Table of crystals that contain oxygen with computed effective hole mass and band gap

For 7 crystals that contain oxygen, we calculated effective hole mass and band gap with revPBE as implemented in ABINIT, and the results are collected below. The geometries come from an earlier relaxation with PBEsol.

| crystal | hole mass (mₑ) | band gap (eV) |
|---|---|---|
| NaO3F (P2_13) | 5.53 | 2.722 |
| TiSiO4 (Cmmm) | 1.85 | 1.171 |
| ZrSiGeSnO8 (Pm) | 1.76 | 1.940 |
| TaAgO3 (cubic perovskite) | 1.64 | 1.862 |
| HfO2 (fluorite) | 0.73 | 4.020 |
| ZrO2 (fluorite) | 0.72 | 3.463 |
| TiO2 (fluorite) | 0.59 | 1.218 |

For the effective hole mass, the extremes are NaO3F (5.53 mₑ) and TiO2 (0.59 mₑ). In this table, the effective hole mass and the band gap show no clear relation to each other.